Crystals of space group P-4m2 that contain phosphorus and their shear modulus, elastic constant C12, lattice parameter a and elastic constant C33

The shear modulus, elastic constant C12, lattice parameter a and elastic constant C33 were calculated for 6 crystals of space group P-4m2 that contain phosphorus. The method is PBE+D3(BJ). The program is CP2K.

| crystal | shear modulus (GPa) | C12 (GPa) | a (Å) | C33 (GPa) |
|---|---|---|---|---|
| B2PN | 221.07 | 29 | 2.8870 | 507.9 |
| Al2PN | 64.19 | 66 | 3.4720 | 162.0 |
| Al4As3P | 43.20 | 29 | 3.9734 | 114.3 |
| Ga2SbP | 39.51 | 20 | 4.0999 | 100.3 |
| AlInP2 | 38.73 | 33 | 4.0091 | 107.5 |
| In2PN | 34.35 | 44 | 3.8723 | 114.7 |

The lattice parameter a ranges from 2.8870 Å for B2PN to 4.0999 Å for Ga2SbP. The lattice parameter a falls wherever the elastic constant C33 rises. The two orders are exact opposites. Mean lattice parameter a of the 3 crystals that contain nitrogen: 3.4104 Å. Mean lattice parameter a of the others: 4.0275 Å.